## Calculated values of band gaps for crystals of space group Cmmm that contain silicon

Using Quantum ESPRESSO 7.5, we computed the band gaps of 6 crystals of space group Cmmm that contain silicon at the AM05 level. The results are listed in the table. The crystal structures used in these calculations had been relaxed beforehand with PBE. The mean atomic mass is included for reference and is fixed by the formula, independent of the calculations.

```
crystal     band gap (eV)  mean atomic mass (u)
ZrSiO4              1.327                    31
SiGeO4              2.621                    27
ZrHfCo4Si4          0.000                    62
SnSiO4              1.707                    35
TiSi                0.000                    38
SiSn3O8             0.869                    43
```

The mean atomic mass and the band gap are inversely correlated: where the mean atomic mass is higher, the band gap is usually smaller. For SnSiO4 and ZrSiO4 the trend is reversed: SnSiO4 has the higher mean atomic mass of the two (35 u against 31 u), while its band gap is larger (1.707 eV against 1.327 eV).